**Crystals that contain selenium: calculated density, mean nearest-neighbour distance and formation energy**

Using UPET at the PET-MAD-S 1.6 level, I obtained the density, mean nearest-neighbour distance and formation energy for 8 crystals that contain selenium, as tabulated below.

| crystal | density (g/cm³) | mean nearest-neighbour distance (Å) | formation energy (eV/atom) |
|---|---|---|---|
| Hf2SeSF4 (P4/mmm) | 5.309 | 2.1737 | −3.007 |
| NaLuSeS (I4_1md) | 5.725 | 2.7174 | −1.973 |
| SnPb4TeSeS3 (Imm2) | 7.255 | 2.9866 | −0.579 |
| Pb8Te4Se3S (C2/m) | 7.912 | 3.1181 | −0.594 |
| Ge8Se5S3 (C2/m) | 5.184 | 2.7555 | −0.145 |
| Cd2HgTe2Se (P3m1) | 6.318 | 2.7493 | −0.502 |
| ZnCdSeS (Pmm2) | 5.013 | 2.4367 | −0.850 |
| Mg3CdHgSe5 (Imm2) | 4.717 | 2.5957 | −1.081 |

Pb8Te4Se3S shows the largest mean nearest-neighbour distance in the table, 3.1181 Å, while Hf2SeSF4 shows the smallest, 2.1737 Å. I observe a tendency for the mean nearest-neighbour distance to increase along with the density, with some exceptions. An exception: Hf2SeSF4 has a higher density than Mg3CdHgSe5 (5.309 g/cm³ against 4.717 g/cm³), yet its mean nearest-neighbour distance of 2.1737 Å is smaller than the 2.5957 Å of Mg3CdHgSe5. NaLuSeS is a further exception: its density is higher than that of Ge8Se5S3 (5.725 g/cm³ against 5.184 g/cm³), yet its mean nearest-neighbour distance is smaller than that of Ge8Se5S3 (2.7174 Å against 2.7555 Å). Some of these crystals exist only on paper, and calculations like mine do not show whether all of them can be made.